A table of defect formation energy and maximum gap near the Fermi level for silver interstitials

In this example we consider 9 silver interstitials. For each of them the defect formation energy and maximum gap near the Fermi level were calculated at the PBEsol level using VASP 6.6.1, and the results are collected in the following table.

```
crystal	crystal structure	defect	defect formation energy (eV)	max. gap near the Fermi level (eV)
InGaZnO4	R3m	Ag interstitial, cell of 29 atoms	4.59	0.487
Ag5PS4Cl2	Amm2	Ag interstitial, cell of 37 atoms	1.68	0.989
AgBr	rock salt	Ag interstitial, cell of 33 atoms	1.67	0.252
AgBiS2	R-3m	Ag interstitial, cell of 29 atoms	1.85	0.261
NaAg2IBr2	P3m1	Ag interstitial, cell of 25 atoms	1.74	0.916
Li2AgCl3	Immm	Ag interstitial, cell of 31 atoms	3.05	2.066
AgCl	rock salt	Ag interstitial, cell of 33 atoms	1.43	0.434
Li3Ag3BrCl5	P3m1	Ag interstitial, cell of 37 atoms	1.90	0.960
Ag2CO3	P2_1/m	Ag interstitial, cell of 37 atoms	2.45	0.246
```

The maximum gap near the Fermi level ranges from 0.246 eV for the Ag interstitial in Ag2CO3 to 2.066 eV for the Ag interstitial in Li2AgCl3. Knowing the maximum gap near the Fermi level of a crystal in this table does not allow a reliable guess at its defect formation energy. The 4 crystals that contain chlorine have a mean maximum gap near the Fermi level of 1.112 eV, while the others have a mean of 0.432 eV. Each defect is neutral, and its energy is taken relative to the pure elements, with which atoms are exchanged.